Using Quantum ESPRESSO with PBE, we computed the minimum direct gap, electron affinity and ionisation energy of 14 films with (110) faces. The table summarizes the results.

| crystal | crystal structure | film | minimum direct gap (eV) | electron affinity (eV) | ionisation energy (eV) |
|---|---|---|---|---|---|
| Cs2GeF6(110) | Fm-3m | 6.5 Å | 5.98 | 2.0 | 8.0 |
| MgO(110) | zinc blende | 4.9 Å | 2.82 | 2.7 | 5.2 |
| SiC(110) | zinc blende | 9.2 Å, H-capped | 2.03 | 3.1 | 5.1 |
| ZnS(110) | zinc blende | 3.9 Å | 2.83 | 3.3 | 6.2 |
| SnPbTe2(110) | P4/mmm | 13.0 Å | 0.74 | 3.6 | 4.3 |
| Si(110) | Ia-3 | 7.1 Å, H-capped | 1.12 | 3.6 | 4.7 |
| PbTe(110) | rock salt | 4.6 Å | 1.26 | 3.6 | 4.8 |
| InAs(110) | zinc blende | 8.8 Å | 0.78 | 4.1 | 4.9 |
| In3SbAs2(110) | – | 13 Å, Sb at the surface | 0.26 | 4.3 | 4.5 |
| Cd7Te2S5(110) | – | 15 Å, Te at the surface | 0.68 | 4.3 | 5.0 |
| Cd3TeSe2(110) | – | 13 Å, Te at the surface | 0.88 | 4.4 | 5.3 |
| CdSe(110) | zinc blende | 10.9 Å | 1.18 | 4.5 | 5.7 |
| InN(110) | zinc blende | 5.4 Å | 0.76 | 4.5 | 5.1 |
| TiSnO4(110) | I4_1md | 7.1 Å | 2.30 | 5.5 | 7.8 |

- The largest minimum direct gap in the table belongs to Cs2GeF6(110) (5.98 eV), the smallest to In3SbAs2(110) (0.26 eV).
- Broadly, a higher ionisation energy goes with a larger minimum direct gap in this set.
- Compare InN(110) and PbTe(110): InN(110) has the higher ionisation energy, 5.1 eV against 4.8 eV, yet its minimum direct gap of 0.76 eV is smaller than the 1.26 eV found for PbTe(110).